**Table of minimum optical phonon frequency, density, Fermi velocity and mean nearest-neighbour distance for crystals that contain mercury**

This table collects calculated minimum optical phonon frequency, density, Fermi velocity and mean nearest-neighbour distance for 6 crystals that contain mercury. All values come from LDA calculations carried out in GPAW.

| crystal | structure | min. optical phonon at Γ (cm⁻¹) | density (g/cm³) | mean Fermi velocity (×10⁵ m/s) | mean nearest-neighbour distance (Å) |
|---|---|---|---|---|---|
| Hg2Pd | P4/mmm | 48.6 | 13.443 | 7.8 | 2.7367 |
| AuHgPd2 | Heusler | 117.8 | 15.820 | 8.1 | 2.7504 |
| NiCu2Hg | P4/mmm | 106.5 | 12.609 | 6.0 | 2.5991 |
| LaHg2 | P6/mmm | 51.4 | 12.200 | 5.7 | 3.0216 |
| Hg2Pt | P4/mmm | 51.4 | 15.554 | 10.3 | 2.7542 |
| LuHgSn | half-Heusler | 109.5 | 10.937 | 6.0 | 2.8993 |

Within this set, knowing the density of a crystal says little about its minimum optical phonon frequency. Of the crystals listed, AuHgPd2 has the highest minimum optical phonon frequency, at 117.8 cm⁻¹, and Hg2Pd the lowest, at 48.6 cm⁻¹.

With LDA, volumes tend to come out slightly small and densities correspondingly slightly high.